# Calculated surface energy, mean nearest-neighbour distance and minimum direct gap of films with (100) faces

For 15 films with (100) faces we calculated the surface energy, mean nearest-neighbour distance and minimum direct gap with PBE, using Quantum ESPRESSO. The results are collected in the table below.

| crystal | crystal structure | film | surface energy (J/m²) | mean nearest-neighbour distance (Å) | minimum direct gap (eV) |
|---|---|---|---|---|---|
| BaBrCl(100) | P4/nmm | 12.3 Å | 0.17 | 3.1089 | 4.755 |
| CsPbBr3(100) | I4/mcm | 16.6 Å | 0.11 | 3.0889 | 2.262 |
| SrCdGeTe4(100) | P-42m | 12.6 Å | 0.13 | 2.7842 | 0.596 |
| SnPb4SeS4(100) | I4mm | 4.3 Å | 0.16 | 2.7419 | 1.705 |
| In5Sb2As3(100) | Imm2 | 9.0 Å | 0.38 | 2.7027 | 0.732 |
| In2SeS(100) | Pmn2_1 | 4.1 Å | 0.18 | 2.5565 | 1.333 |
| AlIn4P5(100) | I-4 | 18.5 Å | 0.88 | 2.4892 | 1.102 |
| BaS2(100) | Cmmm | 4.3 Å | 0.52 | 2.4114 | 1.782 |
| Ga5AsP4(100) | Imm2 | 7.9 Å | 0.70 | 2.3692 | 1.265 |
| SnO2(100) | rutile | 7.3 Å | 1.06 | 2.0485 | 1.618 |
| YNbO4(100) | P2_1 | 15.6 Å | 0.86 | 2.0026 | 2.892 |
| TiO2(100) | P4_2/mnm | 11.6 Å | 0.63 | 1.8850 | 2.069 |
| Na4ZrCO6(100) | C2 | 14.0 Å | 0.45 | 1.8255 | 3.076 |
| MgSiO3(100) | C2/m | 10.4 Å | 0.91 | 1.7848 | 3.148 |
| NbVO5(100) | Pmn2_1 | 5.6 Å | 0.38 | 1.7336 | 2.298 |

The highest surface energy in the table is that of SnO2(100) (1.06 J/m²), and the lowest is that of CsPbBr3(100) (0.11 J/m²). The surface energy broadly decreases as the mean nearest-neighbour distance increases across the table.

The comparison of AlIn4P5(100) with NbVO5(100) runs counter to this trend. Although AlIn4P5(100) has the larger mean nearest-neighbour distance of the two (2.4892 Å against 1.7336 Å), its surface energy is higher (0.88 J/m² against 0.38 J/m²). Of the crystals in the table, 6 contain oxygen. Their mean surface energy is 0.71 J/m², whereas the remaining crystals average 0.36 J/m².